Calculated electron affinity and minimum direct gap for sheets that contain selenium

For 9 sheets that contain selenium, we calculated the electron affinity and minimum direct gap with PBE in GPAW, and the results are gathered in the table below. We take the crystal structures as relaxed earlier with PBE+D3(BJ).

| crystal | form | electron affinity (eV) | minimum direct gap (eV) |
|---|---|---|---|
| Ga3InSe2S2 | single layer | 3.788 | 2.05 |
| Sc2CdSe4 | parallel, Se over a deeper Se | 4.141 | 1.39 |
| ZrSeS | single layer | 5.222 | 1.09 |
| BiSbSe3 | single layer | 4.945 | 1.07 |
| TiSeS | single layer | 5.689 | 0.86 |
| WSe2 | 2 layers | 3.666 | 1.62 |
| Bi2Te2Se | 2 layers | 4.572 | 0.55 |
| Ga2SeS | 4 layers | 4.124 | 1.48 |
| MoSe2 | parallel, Se over Se | 3.890 | 1.50 |

Crystals with a larger minimum direct gap mostly have a smaller electron affinity, although this is a tendency rather than a strict rule. Compare ZrSeS with Bi2Te2Se. Although the minimum direct gap of ZrSeS (1.09 eV) is larger than that of Bi2Te2Se (0.55 eV), the electron affinity of ZrSeS (5.222 eV) is larger than that of Bi2Te2Se (4.572 eV). The minimum direct gap ranges from 0.55 eV for Bi2Te2Se up to 2.05 eV for Ga3InSe2S2.